Listed below are 8 point defects in crystals that contain arsenic. Their maximum shift of a host atom, defect formation energy and outward shift of the neighbours were calculated in UPET 0.3.1 with PET-OMAD-S.

```
crystal,crystal structure,defect,max. shift of a host atom (Å),defect formation energy (eV),mean outward shift of neighbours (Å)
AlGa2BAs4,P3m1,"As vacancy (next to 4 Ga), cell of 31 atoms",0.5,2.5,-0.27
Al2In3AsP4,Cm,"P vacancy (site 2 of 4), cell of 29 atoms",0.4,2.4,-0.20
In4BSb3As2,R3m,"In-on-As antisite (site 2 of 2), cell of 30 atoms",0.1,1.9,0.09
AlGa4As5,I-4,"As vacancy (next to 4 Ga), cell of 29 atoms",0.3,3.0,-0.28
Si3As4,P-43m,"As-on-Si antisite, cell of 28 atoms",0.1,0.7,0.11
Mg6SnAs,Amm2,"Mg vacancy (next to 2 As and 10 Mg), cell of 31 atoms",1.3,0.2,-0.19
Ga3Bi2As,Imm2,"Bi-on-Ga antisite (next to 2 As and 2 Bi), cell of 30 atoms",0.4,0.9,0.29
Y8SbAs3Te4,R-3m,"Sb-on-As antisite, cell of 32 atoms",0.1,0.9,0.12
```

Outward shift of the neighbours is largest for the Bi-on-Ga antisite in Ga3Bi2As (0.29 Å) and smallest for the As vacancy in AlGa4As5 (-0.28 Å). Crystals with a larger outward shift of the neighbours mostly have a lower defect formation energy. The Bi-on-Ga antisite in Ga3Bi2As and the Mg vacancy in Mg6SnAs go against this. The Bi-on-Ga antisite in Ga3Bi2As has the larger outward shift of the neighbours (0.29 Å against -0.19 Å) but a higher defect formation energy (0.9 eV against 0.2 eV). Crystals that contain aluminium (3 of them) average -0.25 Å in outward shift of the neighbours, against 0.08 Å for the others.

All defects are neutral. Energies assume exchange of atoms with the pure elements.